**Computed minimum direct gap and formation energy for a set of crystals that contain zirconium**

This memo collects calculated minimum direct gap and formation energy for 10 crystals that contain zirconium. The calculations were run with PBE in VASP 6.6.1.

```
crystal     structure  minimum direct gap (eV)  formation energy (eV/atom)
ZrSiO4             P2                    4.938                      -3.017
ZrSiGe2O8          C2                    4.333                      -2.292
ZrHfSiGeO8         Cm                    3.807                      -2.731
ZrTi3O8          P3m1                    3.381                      -3.088
ZrTiGe4O12         C2                    3.325                      -2.153
ZrHfSn2O8        Cmm2                    2.420                      -2.530
Zr2GeO6         P-3m1                    2.246                      -2.551
Mg3ZrSn2O9      P-3m1                    1.555                      -1.922
Zr2PtSnS8        C2/m                    0.724                      -0.902
Zr3HfSe8        P-42m                    0.502                      -1.080
```

The formation energy and the minimum direct gap mostly move in opposite directions. A crystal with a higher formation energy usually has a smaller minimum direct gap. Comparing ZrSiGe2O8 with ZrTi3O8 shows an exception. The formation energy of ZrSiGe2O8 is higher (-2.292 eV/atom against -3.088 eV/atom), while its minimum direct gap is larger (4.333 eV against 3.381 eV). At the upper end of the formation energy values is Zr2PtSnS8, with -0.902 eV/atom. At the lower end is ZrTi3O8, with -3.088 eV/atom. Taking the 3 crystals that contain silicon as one group, their mean formation energy is -2.680 eV/atom. The remaining crystals have a mean of -2.032 eV/atom.